Table of density and volume per atom for crystals of three elements

Below are 10 crystals of three elements. We calculated their density and volume per atom with MACE-MPA-0, using MACE. No calculation is needed for the mean atomic mass. The formula gives it.

| crystal | structure | mean atomic mass (u) | density (g/cm³) | volume per atom (Å³) |
|---|---|---|---|---|
| NaLiO | P6_3/mmc | 15.3 | 2.3 | 11.0 |
| Ca4PdO6 | R-3c | 33.0 | 4.2 | 13.1 |
| InAlN2 | I-42d | 42.5 | 5.5 | 12.9 |
| GdScO3 | Pnma | 50.0 | 6.5 | 12.7 |
| Si3Pb2C5 | C2 | 55.9 | 6.8 | 13.6 |
| V3Ge4Sn | P-43m | 70.3 | 4.8 | 24.2 |
| TiZn2Pt | Heusler | 93.4 | 10.5 | 14.7 |
| LaPd2As2 | I4/mmm | 100.3 | 8.4 | 19.7 |
| TaIrSi2 | Pmn2_1 | 107.3 | 12.6 | 14.1 |
| Au2PdSn | Heusler | 154.8 | 13.8 | 18.6 |

The density spans from 2.3 g/cm³ for NaLiO to 13.8 g/cm³ for Au2PdSn. As a rule, a higher mean atomic mass comes with a higher density. There may be exceptions. Take V3Ge4Sn and GdScO3. The mean atomic mass of V3Ge4Sn is higher (70.3 u vs. 50.0 u), but its density is lower (4.8 g/cm³ vs. 6.5 g/cm³). This goes against the trend. V3Ge4Sn is less dense than GdScO3 because its atoms take up more room (24.2 Å³ against 12.7 Å³). This outweighs their higher mass. Density is mean atomic mass divided by volume per atom. Take the 3 crystals that contain oxygen. On average, their density is 4.3 g/cm³. The other crystals average 8.9 g/cm³.